### Computed band gaps across crystals that contain magnesium

This table holds calculated band gaps for 9 crystals that contain magnesium. The method was GLLB-SC, and the program was GPAW 26.7.0. Geometry relaxation was done separately, using PBEsol. The column of mean atomic mass needs no calculation. The formula fixes it.

```
crystal             mean atomic mass (u)  band gap (eV)
MgSO4 (I-4)                         20.1           10.6
Mg3ZnF8 (Pmmm)                      24.2            9.6
MgH2 (Pnma)                          8.8            4.4
MgZnS2 (R3m)                        38.5            4.2
MgSiP2 (Pna2_1)                     28.6            3.1
Mg2Pb2SeS3 (P3m1)                   79.8            3.0
MgCdTe2 (P-4m2)                     98.0            2.7
MgSiP2 (I-42d)                      28.6            2.4
Mg2Cd4Te3S3 (P3m1)                  81.4            1.1
```

In most cases, where the mean atomic mass is higher, the band gap is smaller. Mg2Pb2SeS3 goes against this. Its mean atomic mass is higher than that of MgSiP2 (I-42d) (79.8 u against 28.6 u). Yet its band gap is larger (3.0 eV against 2.4 eV). Of all entries, MgSO4 shows the largest band gap, 10.6 eV. At the other end is Mg2Cd4Te3S3, with 1.1 eV.